### A table of band gaps for crystals of space group R3m

Collected here are 12 crystals of space group R3m together with their band gaps, as calculated in VASP with HSE03. The crystal structures had been relaxed beforehand with a different method, PBE+D3(BJ). The mean atomic mass in the table is not a result of the calculations but follows directly from the formula.

| crystal | band gap (eV) | mean atomic mass (u) |
|---|---|---|
| BiSbTe3 | 0.243 | 142.7 |
| BiSbTe2Se | 0.147 | 133.0 |
| BiSbTeSe2 | 0.592 | 123.3 |
| Bi2Sb2Te3S3 | 0.628 | 114.0 |
| In2TeSe | 0.480 | 109.1 |
| ZnPbSe2 | 0.906 | 107.6 |
| Bi2Sb2Se3S3 | 0.598 | 99.5 |
| AlSbTeSe2 | 0.404 | 86.9 |
| MoSeS | 1.018 | 69.0 |
| Al2TeSe | 1.435 | 65.1 |
| MoAsF | 1.649 | 63.3 |
| Al2SeS | 1.798 | 41.2 |

The band gap and the mean atomic mass largely run against each other: a larger band gap usually comes with a lower mean atomic mass. Not every pair fits, however. Compared with AlSbTeSe2, Bi2Sb2Te3S3 has the larger band gap, 0.628 eV against 0.404 eV, and still its mean atomic mass of 114.0 u is higher than the 86.9 u of AlSbTeSe2.